I calculated the band gaps of 7 crystals of space group P4mm with LDA, using FLEUR MaX-R8.1, and the values are collected in the table below. I should mention that the geometries were relaxed beforehand with r2SCAN. Unlike the other columns, the mean atomic mass needs no calculation. The formula determines it.

| crystal | mean atomic mass (u) | band gap (eV) |
|---|---|---|
| In4Cu3Sn | 96.1 | 0.00 |
| Nb2CrMoN2 | 60.3 | 0.00 |
| CsNbO3 | 54.8 | 1.57 |
| RbNbO3 | 45.3 | 1.60 |
| KNbO3 | 36.0 | 1.53 |
| NaNbO3 | 32.8 | 1.68 |
| LiNbO3 | 29.6 | 1.89 |

There is a loose tendency for crystals with a larger band gap to have a lower mean atomic mass. CsNbO3 and KNbO3 don't fit the trend. Although CsNbO3 has the larger band gap (1.57 eV versus 1.53 eV), its mean atomic mass is higher: 54.8 u against 36.0 u. In LiNbO3 1.89 eV, NaNbO3 1.68 eV, KNbO3 1.53 eV, RbNbO3 1.60 eV, CsNbO3 1.57 eV, the band gap neither rises nor falls all the way down the group.